Calculations with r2SCAN in VASP give the band gap, density and extinction coefficient at 589 nm shown here. The set holds 18 crystals of two elements. The mean atomic mass is not a calculated result. It follows from the formula.

| crystal | band gap (eV) | density (g/cm³) | mean atomic mass (u) | extinction coefficient at 589 nm |
|---|---|---|---|---|
| TiSe2 (Pbcn) | 0.2 | 5.2 | 68.6 | 2.7 |
| AlAs (wurtzite) | 2.1 | 3.7 | 51.0 | 0.0 |
| Au3Sn (Imm2) | 0.0 | 15.1 | 177.4 | 4.7 |
| WO2 (Pbca) | 0.0 | 10.8 | 71.9 | 1.1 |
| Nb5Si3 (P6_3/mcm) | 0.0 | 7.0 | 68.6 | 3.5 |
| HgSe (P6_3/mmc) | 0.0 | 7.9 | 139.8 | 1.0 |
| TiIr (CsCl type) | 0.0 | 13.3 | 120.0 | 1.9 |
| GaIr (Pnma) | 0.0 | 14.7 | 131.0 | 3.1 |
| GeO2 (Pbca) | 2.8 | 6.0 | 34.9 | 0.0 |
| GeSe2 (Pbcn) | 0.0 | 5.2 | 76.9 | 1.9 |
| HgS (P6_3/mmc) | 0.0 | 7.4 | 116.3 | 0.9 |
| TeO2 (P4_12_12) | 3.4 | 5.9 | 53.2 | 0.0 |
| V2O3 (R-3c) | 0.0 | 4.9 | 30.0 | 0.6 |
| CaH2 (fluorite) | 0.6 | 1.8 | 14.0 | 0.0 |
| Ti5Si3 (P6_3/mcm) | 0.0 | 4.4 | 40.4 | 3.5 |
| LiO (P4_2/mnm) | 3.7 | 2.0 | 11.5 | 0.0 |
| TiS2 (Fd-3m) | 0.0 | 3.2 | 37.3 | 2.4 |
| Ga2S3 (Cc) | 2.3 | 3.6 | 47.1 | 0.0 |

Split the table in two. The 5 crystals that contain oxygen average 0.3 in extinction coefficient at 589 nm, the others 2.0. In most cases, the extinction coefficient at 589 nm is lower when the band gap is larger. This is a tendency, not a law. Take TiSe2 and HgS. TiSe2 has the larger band gap, 0.2 eV against 0.0 eV. But its extinction coefficient at 589 nm is higher, 2.7 against 0.9.